Calculated minimum direct gaps of crystals of three elements

Listed below are the minimum direct gaps of 7 crystals of three elements, as calculated with HSE06 in Quantum ESPRESSO. Before these calculations, the crystal structures had been relaxed with r2SCAN. The column for mean atomic mass comes straight from the formula of each crystal, not from the calculations.

```
crystal,structure,minimum direct gap (eV),mean atomic mass (u)
LiNbO3,R3c,5.1,29.57
MgAgF3,cubic perovskite,4.8,37.83
BaTiO3,Amm2,4.2,46.64
HfTi3O8,C2/m,3.5,37.51
KIrS2,P-3m1,2.5,73.86
MgMoN2,P6_3/mmc,2.4,37.07
Ti2N2O,I4/mmm,2.1,27.95
```

Of all entries, LiNbO3 has the largest minimum direct gap (5.1 eV) and Ti2N2O the smallest (2.1 eV). Knowing the mean atomic mass of a crystal here says little about its minimum direct gap. MgAgF3 and HfTi3O8 have nearly the same mean atomic mass (37.83 u and 37.51 u) but clearly different minimum direct gap: 4.8 eV against 3.5 eV.